Crystals of two elements and their calculated minimum direct gaps

VASP 6.6.1 calculations at the mBJ+SOC level were carried out for 8 crystals of two elements, and the resulting minimum direct gaps are tabulated below. The calculations were performed on structures previously relaxed at the PBEsol level. The column of mean atomic masses is taken from the formulas and does not stem from the calculations.

```json
[
  {"crystal": "Li3As", "structure": "P6_3/mmc", "minimum direct gap (eV)": 2.55, "mean atomic mass (u)": 23.94},
  {"crystal": "ZnTe", "structure": "zinc blende", "minimum direct gap (eV)": 2.29, "mean atomic mass (u)": 96.49},
  {"crystal": "AlSb", "structure": "zinc blende", "minimum direct gap (eV)": 2.03, "mean atomic mass (u)": 74.37},
  {"crystal": "GaAs", "structure": "zinc blende", "minimum direct gap (eV)": 1.35, "mean atomic mass (u)": 72.32},
  {"crystal": "Ba3Si2", "structure": "P4_32_12", "minimum direct gap (eV)": 0.74, "mean atomic mass (u)": 93.63},
  {"crystal": "GaSb", "structure": "zinc blende", "minimum direct gap (eV)": 0.67, "mean atomic mass (u)": 95.74},
  {"crystal": "PbSe", "structure": "rock salt", "minimum direct gap (eV)": 0.33, "mean atomic mass (u)": 143.09},
  {"crystal": "InSb", "structure": "zinc blende", "minimum direct gap (eV)": 0.24, "mean atomic mass (u)": 118.29}
]
```

The largest minimum direct gap in the table is found for Li3As (2.55 eV), the smallest for InSb (0.24 eV). Crystals with a higher mean atomic mass tend to have a smaller minimum direct gap. This tendency is not followed by ZnTe and GaAs. Although ZnTe has the higher mean atomic mass (96.49 u against 72.32 u), its minimum direct gap is larger (2.29 eV against 1.35 eV). Along AlSb 2.03 eV, GaSb 0.67 eV, InSb 0.24 eV, where only one element changes down a group of the periodic table, the minimum direct gap decreases steadily. The mean atomic mass of ZnTe (96.49 u) is nearly the same as that of GaSb (95.74 u), but the minimum direct gap differs clearly: 2.29 eV against 0.67 eV.